We take 6 crystals that contain aluminium and compare their density of states near the Fermi level, formation energy and Fermi velocity, calculated with PBEsol using Quantum ESPRESSO. Unlike the other columns, the mean atomic mass is fixed by the formula rather than calculated.

| crystal | structure | DOS within 0.2 eV of the Fermi level (states/eV per atom) | formation energy (eV/atom) | mean Fermi velocity (×10⁵ m/s) | mean atomic mass (u) |
|---|---|---|---|---|---|
| MgAl | R-3m | 0.40 | 0.0300 | 12.0 | 25.64 |
| AlSbAsP | P3m1 | 0.21 | 0.0199 | 5.0 | 63.66 |
| TaAlNiIr | P4mm | 0.55 | -0.6106 | 4.9 | 114.71 |
| Al2Co | I4/mmm | 0.47 | -0.4103 | 3.3 | 37.63 |
| AlFe2Si | Heusler | 0.76 | -0.5302 | 3.3 | 41.69 |
| TiAl2Co | P4/mmm | 0.75 | -0.4904 | 3.1 | 40.19 |

The highest formation energy belongs to MgAl, at 0.0300 eV/atom, and the lowest formation energy to TaAlNiIr, at -0.6106 eV/atom. Formation energy and density of states near the Fermi level roughly move against each other: where the formation energy is higher, the density of states near the Fermi level is mostly lower. Compare MgAl and AlSbAsP. The formation energy of MgAl is higher (0.0300 eV/atom against 0.0199 eV/atom), but its density of states near the Fermi level is higher (0.40 states/eV per atom against 0.21 states/eV per atom).